### Computed values for crystals with the Heusler structure that contain molybdenum: maximum zone-centre phonon frequency without LO shift, Debye temperature, minimum optical phonon frequency and density of states near the Fermi level

For 6 crystals with the Heusler structure that contain molybdenum, the maximum zone-centre phonon frequency without LO shift, Debye temperature, minimum optical phonon frequency and density of states near the Fermi level were calculated with PBE, using VASP, and are collected in the table below.

| crystal | max. phonon at Γ, no LO shift (cm⁻¹) | elastic Debye temperature (K) | min. optical phonon at Γ (cm⁻¹) | DOS within 0.2 eV of the Fermi level (states/eV per atom) |
|---|---|---|---|---|
| NbWMo2 | 243 | 401 | 180.7 | 0.468 |
| Ta2OsMo | 226 | 373 | 157.6 | 0.269 |
| TaWMo2 | 228 | 372 | 159.7 | 0.448 |
| RuWMo2 | 168 | 349 | -65.0 | 1.337 |
| Ta2CoMo | 233 | 343 | 140.3 | 0.691 |
| TiTaMo2 | 257 | 273 | 181.2 | 1.218 |

No crystal in the table has a Debye temperature above that of NbWMo2, which is 401 K, and none has one below that of TiTaMo2, which is 273 K. There is a general trend in the table. When the density of states near the Fermi level is higher, the Debye temperature is in most cases lower.

Not every pair follows the tendency. NbWMo2 has the higher density of states near the Fermi level (0.468 states/eV per atom, compared with 0.269 states/eV per atom for Ta2OsMo), yet its Debye temperature is higher (401 K, compared with 373 K). Among the crystals, 3 contain tungsten. Their mean Debye temperature is 374 K, while the other crystals have a mean of 330 K. Any negative frequency in this table is an imaginary frequency. It indicates that this form of the structure is not stable.